We calculated the lattice parameter b, band gap and lattice parameter a of 12 crystals of space group Pm that contain mercury with PBE in SIESTA 5.4.2, and the table collects the results.

```
crystal,b (Å),band gap (eV),a (Å)
CdHg5Se6,4.46,0.00,7.709
Mg2Hg2TeSe2S,4.40,0.19,7.501
Zn3HgTeSe2S,4.18,0.00,7.285
Mg3HgSeS3,4.19,1.49,6.709
CdHg5Te6,4.73,0.00,8.184
Zn3HgSeS3,3.95,0.81,6.501
Mg3CdHg2Te6,4.63,0.81,8.016
Hg4SeS3,4.27,0.00,6.824
BaSr2Ca3Hg4,4.49,0.00,8.477
CdHg5S6,4.26,0.00,7.367
Mn3HgSeS3,4.12,0.34,6.627
MgCdHg2Te4,4.69,0.30,7.637
```

Crystals with a larger lattice parameter a mostly have a larger lattice parameter b as well. The tendency does not hold for BaSr2Ca3Hg4 and MgCdHg2Te4. Although BaSr2Ca3Hg4 has the larger lattice parameter a, 8.477 Å compared with 7.637 Å, its lattice parameter b of 4.49 Å is smaller than the 4.69 Å of MgCdHg2Te4. One element descends its group in the series CdHg5S6 7.367 Å, CdHg5Se6 7.709 Å, CdHg5Te6 8.184 Å, and the lattice parameter a becomes larger at each step. The lattice parameter a ranges from 6.501 Å for Zn3HgSeS3 to 8.477 Å for BaSr2Ca3Hg4.